Net spin moment per atom and volume per atom of crystals of space group P-3m1, a worked exercise

We begin with a table of 11 crystals of space group P-3m1, giving the net spin moment per atom and volume per atom of each as calculated with PBE in the program VASP 6.6.1.

```
crystal,net moment per atom (μB),volume per atom (Å³)
Ta5VB4,0.00,13.30
Ca3Zn2Ni2Si4,0.00,19.71
Ti5Mn2Os21,0.01,14.31
CrBe4Al,0.04,9.49
Na2CrCoO4,0.38,10.14
Na2LiFeF6,0.50,13.22
MnTl2CoI6,0.73,37.36
MnFeNi2Ge2,0.88,12.44
MnNiBi2,1.01,21.72
FeCo3,1.81,11.07
Fe3Co2Pd,2.06,12.41
```

Compare MnFeNi2Ge2 and Fe3Co2Pd. Their volumes per atom are nearly equal (12.44 Å³ and 12.41 Å³), whereas the net spin moment per atom is 0.88 μB for the one and 2.06 μB for the other. The net spin moment per atom does not follow the volume per atom in any obvious way here. If we group together the 4 crystals that contain iron, their net spin moments per atom average 1.31 μB. The other crystals average 0.31 μB.

Volumes calculated with PBE tend to be slightly too large, and the densities correspondingly slightly too small.